Crystals of space group I-4m2: formation energy, volume per atom and density

Calculations with UPET 0.3.1 at the PET-OMat-S level have now been completed for 17 crystals of space group I-4m2, and the table gives their formation energy, volume per atom and density. As for the mean atomic mass, it is given by the formula rather than computed.

| crystal | formation energy (eV/atom) | volume per atom (Å³) | density (g/cm³) | mean atomic mass (u) |
|---|---|---|---|---|
| Hg3TeS2 | -0.116 | 30.13 | 7.29 | 132.25 |
| ScGaIn2N4 | -0.302 | 11.97 | 6.94 | 50.04 |
| La2Ga5In5Ni | -0.301 | 23.86 | 6.74 | 96.86 |
| GeBi2Te2S2 | -0.070 | 28.56 | 6.73 | 115.70 |
| ScAlIn2N4 | -0.540 | 11.63 | 6.38 | 44.70 |
| SnSb2Te4 | -0.088 | 34.28 | 6.04 | 124.66 |
| SiSn | 0.386 | 21.97 | 5.55 | 73.40 |
| In3SbAs2 | -0.179 | 31.90 | 5.35 | 102.68 |
| ZnCd2SeS2 | -0.668 | 25.16 | 4.77 | 72.22 |
| GeSb2S4 | -0.144 | 23.49 | 4.49 | 63.48 |
| Zn5SeS4 | -0.793 | 20.85 | 4.25 | 53.41 |
| MgCd4S5 | -0.801 | 25.51 | 4.13 | 63.42 |
| LiBeAgS2 | -0.561 | 15.84 | 3.94 | 37.59 |
| Si7Sn3 | 0.135 | 24.47 | 3.75 | 55.27 |
| MgZn2S3 | -1.011 | 21.14 | 3.29 | 41.87 |
| CaLiGaP2 | -0.723 | 18.75 | 3.17 | 35.74 |
| Sc2H2C | -0.271 | 17.36 | 1.99 | 20.79 |

- Ranked by volume per atom, SnSb2Te4 stands at the top with 34.28 Å³ and ScAlIn2N4 at the bottom with 11.63 Å³.
- As a rule, a larger volume per atom goes along with a higher mean atomic mass in this table.
- Against this trend, MgCd4S5 has a larger volume per atom than La2Ga5In5Ni (25.51 Å³ and 23.86 Å³), but its mean atomic mass of 63.42 u is lower than the 96.86 u of La2Ga5In5Ni.
- Taking the 3 crystals that contain scandium separately, their mean volume per atom is 13.65 Å³, and that of the others 24.71 Å³.